On the defect formation energy and maximum atomic spin moment of point defects in crystals that contain silicon

Here we turn to 19 point defects in crystals that contain silicon. Their defect formation energy and maximum atomic spin moment, as listed in the table, come from calculations with PBE performed in VASP 6.6.1.

```
crystal,crystal structure,defect,defect formation energy (eV),max. spin moment of an atom (μB)
SiGeO4,P2/c,"Si vacancy, cell of 23 atoms",13.402,0.46
MnSiO4,Cmmm,"Si vacancy, cell of 35 atoms",11.562,2.44
MgZnSiGeO6,R3,"Ge vacancy, cell of 39 atoms",9.481,0.46
Ge2SiN4,Pm,"Ge vacancy (site 1 of 4), cell of 41 atoms",8.760,0.66
Mg2SiGeO6,R3,"Mg vacancy (site 1 of 2), cell of 39 atoms",8.448,0.21
LiSiNO,Pca2_1,"Li-on-Si antisite, cell of 32 atoms",8.427,0.53
Mg2SiO4,spinel,"Mg vacancy, cell of 55 atoms",7.896,0.19
SiGe4SnN8,R3m,"Ge vacancy (4-fold site), cell of 27 atoms",7.551,0.56
SiC,wurtzite,"Si vacancy, cell of 47 atoms",7.238,0.23
Si3N4,I-43d,"Si-on-N antisite, cell of 28 atoms",5.747,0.24
Si5GeN8,Pm,"N interstitial, cell of 29 atoms",5.183,0.33
Si2GeN4,I-42d,"N vacancy, cell of 27 atoms",4.034,0.20
Si,P6_3/mmc,"Si interstitial, cell of 37 atoms",3.121,0.00
Si3Ge3N8,P-6,"N vacancy (next to 3 Ge), cell of 27 atoms",2.746,0.12
Co2Ni2SiGe,Pm,"Co-on-Ge antisite (next to 6 Co and 4 Ni), cell of 24 atoms",1.334,1.91
La2MnFeSi2,P-4m2,"Mn vacancy, cell of 23 atoms",1.031,2.47
MnFe2Co6Si3,I4/mmm,"Co vacancy (next to 4 Fe and 4 Si), cell of 23 atoms",0.853,3.12
VNiSi,half-Heusler,"Ni-on-V antisite, cell of 24 atoms",-0.023,0.50
CoNiSi,half-Heusler,"Si-on-Co antisite, cell of 24 atoms",-1.427,1.12
```

At the upper end of the maximum atomic spin moment values stands the Co vacancy in MnFe2Co6Si3 with 3.12 μB. The lower end is held by the Si interstitial in Si, with 0.00 μB. Ordering the crystals by maximum atomic spin moment does not bring any clear order into their values of defect formation energy.